Below, mean nearest-neighbour distance and density for 19 crystals that contain zinc. All of it was calculated in MACE at the MACE-MPA-0 level.

```json
[
  {"crystal": "Mg3Zn2Se5 (C2/m)", "mean nearest-neighbour distance (Å)": 2.70, "density (g/cm³)": 4.92},
  {"crystal": "ZnHg2Te2S (P3m1)", "mean nearest-neighbour distance (Å)": 2.69, "density (g/cm³)": 6.63},
  {"crystal": "ZnTe (P6_3mc)", "mean nearest-neighbour distance (Å)": 2.69, "density (g/cm³)": 5.36},
  {"crystal": "TiZn2 (P6_3/mmc)", "mean nearest-neighbour distance (Å)": 2.63, "density (g/cm³)": 6.54},
  {"crystal": "Zn2CuAg (P4/mmm)", "mean nearest-neighbour distance (Å)": 2.62, "density (g/cm³)": 8.62},
  {"crystal": "ZnCd5S6 (C2/m)", "mean nearest-neighbour distance (Å)": 2.58, "density (g/cm³)": 5.48},
  {"crystal": "ZnCdSe2 (P3m1)", "mean nearest-neighbour distance (Å)": 2.54, "density (g/cm³)": 5.19},
  {"crystal": "ZnNi (R-3m)", "mean nearest-neighbour distance (Å)": 2.53, "density (g/cm³)": 8.45},
  {"crystal": "Zn3P2 (Pn-3m)", "mean nearest-neighbour distance (Å)": 2.47, "density (g/cm³)": 4.61},
  {"crystal": "CdZnS2 (F-43m)", "mean nearest-neighbour distance (Å)": 2.43, "density (g/cm³)": 4.34},
  {"crystal": "ZnCd4O5 (I4/m)", "mean nearest-neighbour distance (Å)": 2.25, "density (g/cm³)": 7.65},
  {"crystal": "MgZn3O4 (P4/mmm)", "mean nearest-neighbour distance (Å)": 2.15, "density (g/cm³)": 5.86},
  {"crystal": "Ba2YZn4O8 (Cmmm)", "mean nearest-neighbour distance (Å)": 2.13, "density (g/cm³)": 5.74},
  {"crystal": "Zn3CdO4 (P4/mmm)", "mean nearest-neighbour distance (Å)": 2.12, "density (g/cm³)": 6.93},
  {"crystal": "ZnPdO2 (Pmna)", "mean nearest-neighbour distance (Å)": 2.04, "density (g/cm³)": 6.74},
  {"crystal": "La2ZnSiO6 (P4/mmm)", "mean nearest-neighbour distance (Å)": 2.01, "density (g/cm³)": 6.73},
  {"crystal": "Mg2ZnCdW4O16 (C2)", "mean nearest-neighbour distance (Å)": 1.93, "density (g/cm³)": 7.02},
  {"crystal": "KLuZnH6 (P3m1)", "mean nearest-neighbour distance (Å)": 1.92, "density (g/cm³)": 5.22},
  {"crystal": "ZnBe5O6 (Cm)", "mean nearest-neighbour distance (Å)": 1.67, "density (g/cm³)": 3.62}
]
```

The mean nearest-neighbour distance spans from ZnBe5O6, at 1.67 Å, to Mg3Zn2Se5, at 2.70 Å. There is no clear pattern between density and mean nearest-neighbour distance across these crystals. ZnHg2Te2S and La2ZnSiO6 have nearly the same density, 6.63 g/cm³ and 6.73 g/cm³, but clearly different mean nearest-neighbour distances, 2.69 Å and 2.01 Å.